Band gaps of crystals that contain indium

For 16 crystals that contain indium, band gaps as calculated with PBE0@PBE using GPAW. The structures used had been relaxed with PBE. Mean atomic mass follows from the formula, not from the calculations.

| crystal | structure | mean atomic mass (u) | band gap (eV) |
|---|---|---|---|
| CaLiInF6 | P-31c | 30.6 | 8.471 |
| InF3 | R-3c | 43.0 | 6.910 |
| Cs2NaInCl6 | Fm-3m | 61.6 | 5.083 |
| InHO2 | Pmn2_1 | 37.0 | 3.953 |
| Al2GaInN4 | P1 | 36.8 | 3.580 |
| YAl2InN4 | P3m1 | 39.2 | 3.125 |
| Al3Ga2InP6 | P31m | 43.4 | 2.925 |
| Al2Ga3InN6 | P3m1 | 38.5 | 2.840 |
| InBN2 | R3m | 38.4 | 2.450 |
| GaInO3 | I4/mcm | 46.5 | 2.344 |
| AlInAs2 | P-4m2 | 72.9 | 1.781 |
| In2S3 | R-3c | 65.2 | 1.747 |
| InP | R-3m | 72.9 | 1.713 |
| Li4GaIn3Se8 | R3m | 67.1 | 1.609 |
| In4AsP3 | P-43m | 78.4 | 1.390 |
| InAlSb2 | R3m | 96.3 | 1.384 |

On the whole, the larger the band gap, the lower the mean atomic mass. Cs2NaInCl6 and InBN2 go against this. Cs2NaInCl6 has the larger band gap (5.083 eV against 2.450 eV) but a higher mean atomic mass (61.6 u against 38.4 u). CaLiInF6 has the largest band gap (8.471 eV), and InAlSb2 has the smallest band gap (1.384 eV).